Results for crystals of space group P-4m2: volume per atom, band gap and density of states near the Fermi level

The volume per atom, band gap and density of states near the Fermi level of 12 crystals of space group P-4m2 were computed at the vdW-DF-cx level with SIESTA 5.4.2. The table below gives the results. Unlike the other columns, the mean atomic mass came from the formula rather than from the calculations.

| crystal | volume per atom (Å³) | band gap (eV) | mean atomic mass (u) | DOS within 0.2 eV of the Fermi level (states/eV per atom) |
|---|---|---|---|---|
| NbGe2Sn | 27.76 | 0.00 | 89.22 | 0.770 |
| VGe2Sn | 26.18 | 0.00 | 78.73 | 0.715 |
| ZrNbO4 | 10.84 | 0.00 | 41.35 | 0.650 |
| HfMoC2 | 14.06 | 0.00 | 74.62 | 0.504 |
| WSiC2 | 11.97 | 0.00 | 58.99 | 0.484 |
| RbMnCuN2 | 15.97 | 0.00 | 46.39 | 0.454 |
| AlIn2AuSb4 | 32.59 | 0.00 | 117.58 | 0.426 |
| RbVCuN2 | 15.91 | 0.00 | 45.59 | 0.373 |
| Cu2NF | 11.59 | 0.00 | 40.02 | 0.312 |
| TaSiC2 | 12.33 | 0.00 | 58.26 | 0.242 |
| GeSnPb2 | 35.94 | 0.00 | 151.44 | 0.210 |
| Ge2SnPb | 31.18 | 0.00 | 117.79 | 0.117 |

Across the table, the volume per atom ranged from 10.84 Å³ for ZrNbO4 to 35.94 Å³ for GeSnPb2. Where the mean atomic mass was higher, the volume per atom was usually larger too. WSiC2 and RbVCuN2 went against this tendency. WSiC2 had the higher mean atomic mass (58.99 u against 45.59 u), yet its volume per atom (11.97 Å³) was smaller than that of RbVCuN2 (15.91 Å³). Likewise, HfMoC2 showed the higher mean atomic mass (74.62 u, compared with 46.39 u for RbMnCuN2), while its volume per atom was smaller (14.06 Å³, compared with 15.97 Å³). The 4 crystals that contain germanium had a mean volume per atom of 30.27 Å³. The others had a mean of 15.66 Å³.